### Table of surface energy and work function for films that contain silver

All entries in the table come from r2SCAN calculations in VASP 6.6.1 and give the surface energy and work function of 9 films that contain silver.

```
crystal          crystal structure    film  surface energy (J/m²)  work function (eV)
CsAgF3(100)                 I4/mcm   6.3 Å                    0.3               6.427
Ag4TeSe5(110)                 I4/m  18.5 Å                    0.4               4.971
CuAgAu2Sn2(100)               Immm   7.9 Å                    0.7               4.385
ZnAg3(0001)               P6_3/mmc   6.9 Å                    0.9               4.418
Al5Ag(100)                    C2/m  21.0 Å                    0.9               4.083
Ag8Au(100)                  I4/mmm   4.3 Å                    1.1               4.165
AlCuAg(100)                   Imm2   7.6 Å                    1.4               4.166
Zr4AgAu(101)                P4/mmm  12.5 Å                    1.9               3.244
ZrAg(001)                   P4/nmm  19.6 Å                    2.5               3.992
```

CsAgF3(100) has the largest work function (6.427 eV) and Zr4AgAu(101) the smallest work function (3.244 eV). A higher surface energy mostly goes with a smaller work function, though not in every case.

Exceptions exist. One is AlCuAg(100), whose surface energy of 1.4 J/m² is higher than the 0.9 J/m² of Al5Ag(100), while its work function of 4.166 eV is larger than the 4.083 eV of Al5Ag(100). For the 3 crystals that contain gold, the mean work function comes to 3.931 eV. The other crystals average 4.676 eV.